**Table of density and density of states near the Fermi level for crystals that contain lead**

VASP calculations with PBE gave the density and density of states near the Fermi level of the 11 crystals that contain lead in the table.

| crystal | density (g/cm³) | DOS within 0.2 eV of the Fermi level (states/eV per atom) |
|---|---|---|
| AuGe2Pb2 (Aea2) | 10.13 | 0.450 |
| HfNbPb2O6 (Pmm2) | 9.19 | 0.360 |
| In3Ag3PbSb (Pm) | 8.15 | 0.395 |
| SrRu2PbO6 (Imm2) | 7.84 | 0.469 |
| HgPb3Te2S2 (P4/mmm) | 7.75 | 0.330 |
| CuPbSO (Pmmm) | 7.19 | 0.385 |
| VSnPbC (Pmm2) | 7.06 | 0.641 |
| LiPb (Fd-3m) | 6.90 | 0.419 |
| Li2CdPb (Heusler) | 6.85 | 0.340 |
| Sc2SiPb (Pmn2_1) | 6.12 | 0.586 |
| PbC6 (P6/mmm) | 3.85 | 0.234 |

Of all entries, VSnPbC reaches the highest density of states near the Fermi level, 0.641 states/eV per atom, while PbC6 has the lowest density of states near the Fermi level, 0.234 states/eV per atom. Here the density of states near the Fermi level gives no clear indication of the density.

PBE usually gives volumes slightly larger than measured, and so densities slightly too low.